The density, volume per atom, net spin moment per atom and formation energy of crystals of space group F-43m

In this table you will find 7 crystals of space group F-43m. I computed their density, volume per atom, net spin moment per atom and formation energy with LDA, running VASP 6.6.1.

\begin{tabular}{lrrrr}
\hline
crystal & density (g/cm³) & volume per atom (Å³) & net moment per atom (μB) & formation energy (eV/atom) \\
\hline
FeCoRhSi & 8.9 & 11.441 & 1.042 & -0.3444 \\
MnGaAgPt & 12.4 & 14.373 & 0.914 & -0.0965 \\
ZnCr4CuSe8 & 6.1 & 18.984 & 0.780 & -0.3962 \\
CsKMoF6 & 4.2 & 16.831 & 0.222 & -2.8382 \\
InCoCuAu & 12.8 & 14.070 & 0.101 & 0.0487 \\
GaIn4CuO8 & 6.9 & 12.339 & 0.017 & -1.7112 \\
CoCuAgSn & 10.2 & 14.199 & 0.000 & 0.1617 \\
\hline
\end{tabular}

Knowing the net spin moment per atom of a crystal in this table tells us little about its formation energy. If I average the net spin moment per atom over the 4 crystals that contain copper, I get 0.225 μB. For the rest the mean is 0.726 μB.